# Calculated shear modulus, elastic constant C12 and density of crystals of space group I-4m2

This table holds 10 crystals of space group I-4m2. The shear modulus, elastic constant C12 and density shown for each were calculated with PET-OMat-S in UPET.

| crystal | shear modulus (GPa) | C12 (GPa) | density (g/cm³) |
|---|---|---|---|
| Al2GaN3 | 117.6 | 41 | 4.165 |
| Si5C | 67.1 | 51 | 2.533 |
| Si7Ge3 | 55.7 | 23 | 3.229 |
| Al2GaAsN2 | 53.8 | 101 | 4.340 |
| ErSbO4 | 49.7 | 53 | 6.497 |
| Ga2InP3 | 40.5 | 26 | 4.245 |
| TaGaCu4O8 | 33.7 | 103 | 6.181 |
| Al3BiSb2 | 26.4 | 16 | 4.720 |
| Cs2RbGa9 | 21.5 | 10 | 5.060 |
| MgCd2Te3 | 12.6 | 20 | 4.896 |

In most cases, the crystals whose density is higher are those whose shear modulus is lower. Compare ErSbO4 with Al3BiSb2: with density values of 6.497 g/cm³ and 4.720 g/cm³, the density of ErSbO4 is higher. Its shear modulus, however, is higher, at 49.7 GPa against 26.4 GPa. Of all entries, ErSbO4 has the highest density, at 6.497 g/cm³, and Si5C the lowest, at 2.533 g/cm³. Compare Al2GaN3 and Ga2InP3: almost equal in density, at 4.165 g/cm³ and 4.245 g/cm³, yet far apart in shear modulus, at 117.6 GPa and 40.5 GPa.